# Calculated band gaps for crystals that contain oxygen

The values below were calculated, not measured. They cover band gaps for 14 crystals that contain oxygen and were obtained with HSE06 in VASP. The crystal structures had been relaxed with PBE beforehand. The mean atomic mass came from the formula, not from the calculations.

\begin{tabular}{lrr}
\hline
crystal & band gap (eV) & mean atomic mass (u) \\
\hline
HfSi3O8 (P3) & 6.693 & 32.6 \\
ZrHf3O8 (Pmm2) & 6.032 & 62.9 \\
MgSeO4 (Cmcm) & 4.875 & 27.9 \\
ScInGe2O7 (C2) & 4.461 & 37.9 \\
Hf2N2O (Imm2) & 3.983 & 80.2 \\
HfTiGe2O8 (Immm) & 3.020 & 41.6 \\
TiGeO4 (Pmmm) & 2.968 & 30.7 \\
BaSrHfPbO6 (Pmm2) & 2.789 & 70.7 \\
Cu3AuSO (R3m) & 2.465 & 72.6 \\
WMoO6 (Cmm2) & 2.198 & 47.0 \\
Ag4SO (P-43m) & 1.865 & 79.9 \\
ZrSi2PbO8 (Pmmm) & 1.758 & 40.2 \\
Li2V3MnO8 (R3m) & 1.738 & 25.0 \\
LiNbSO (Pm) & 0.000 & 37.0 \\
\hline
\end{tabular}

At the top of the range in band gap stood HfSi3O8 with 6.693 eV, and at the bottom LiNbSO with 0.000 eV. Sorting by mean atomic mass gave no clear order in band gap.